**Crystals of space group Pm-3m: elastic constant C11, maximum zone-centre phonon frequency without LO shift and Young's modulus**

Each row of the table is one of 15 crystals of space group Pm-3m, and the columns give its elastic constant C11, maximum zone-centre phonon frequency without LO shift and Young's modulus. The numbers were calculated in CP2K with PBE.

| crystal | C11 (GPa) | max. phonon at Γ, no LO shift (cm⁻¹) | Young's modulus (GPa) |
|---|---|---|---|
| RhRu3N | 521 | 361 | 353.42 |
| Sc3AlGe | 165 | 373 | 91.95 |
| Ca3GeAs | 76 | 306 | 47.67 |
| Sc3CdC | 145 | 378 | 131.83 |
| Ti3AlGe | 252 | 481 | 94.72 |
| ZrHf3N4 | 582 | 528 | 394.92 |
| Sc3AlC | 222 | 447 | 197.46 |
| Sc3InN | 206 | 456 | 191.10 |
| Hf3InN4 | 442 | 473 | 285.91 |
| Sc3HfN4 | 453 | 534 | 413.10 |
| Al3RhN | 192 | 573 | 119.54 |
| Sc3AlSi | 169 | 468 | 98.65 |
| Sc3TlN | 207 | 457 | 188.61 |
| TaV3C4 | 661 | 724 | 522.01 |
| Ti4C3N | 532 | 591 | 467.15 |

TaV3C4 has the highest elastic constant C11 in the table, at 661 GPa. The lowest elastic constant C11 belongs to Ca3GeAs, at 76 GPa. As a rule, the Young's modulus is higher where the elastic constant C11 is higher. This is a tendency, not a strict law.

Ti3AlGe and Sc3CdC go against this tendency. Ti3AlGe has the higher elastic constant C11 of the two (252 GPa against 145 GPa), yet its Young's modulus (94.72 GPa) is lower than that of Sc3CdC (131.83 GPa). The 3 crystals that contain hafnium have a mean elastic constant C11 of 492 GPa. The others have a mean of 279 GPa.